**Numerical experiment: effective electron mass and minimum direct gap of crystals that contain lithium**

In this experiment 9 crystals that contain lithium were calculated with PBE in CP2K, and their effective electron mass and minimum direct gap are set out below. Before these calculations, all structures were relaxed with LDA. The mean atomic mass is not a calculated result. It follows directly from the chemical formula.

```
crystal	structure	mean atomic mass (u)	electron mass (mₑ)	minimum direct gap (eV)
Li3AlGa2O6	C2/m	24	0.5	4.996
Li2TeO3	Cc	32	1.0	3.071
LiBiO3	R-3c	53	0.5	0.772
Li2TaNbO6	C2	38	1.4	3.848
Li2TaNbO6	P4/mmm	38	0.4	2.127
Li5Br2Cl3	R-3m	30	0.4	5.441
Li2SnBiAsS6	P3	55	0.4	1.309
Li2TaNbO6	R-3	38	0.6	3.179
LiAsSe2	Cm	60	0.1	0.501
```

Li5Br2Cl3 shows the largest minimum direct gap in the table (5.441 eV), LiAsSe2 the smallest (0.501 eV). Sorting the table by minimum direct gap shows the mean atomic mass decreasing for the most part. Li2TaNbO6 (C2) and Li2TeO3 do not fit the pattern. With 3.848 eV, Li2TaNbO6 (C2) has a larger minimum direct gap than Li2TeO3 with 3.071 eV, yet the mean atomic mass of Li2TaNbO6 (C2) (38 u) is higher than that of Li2TeO3 (32 u).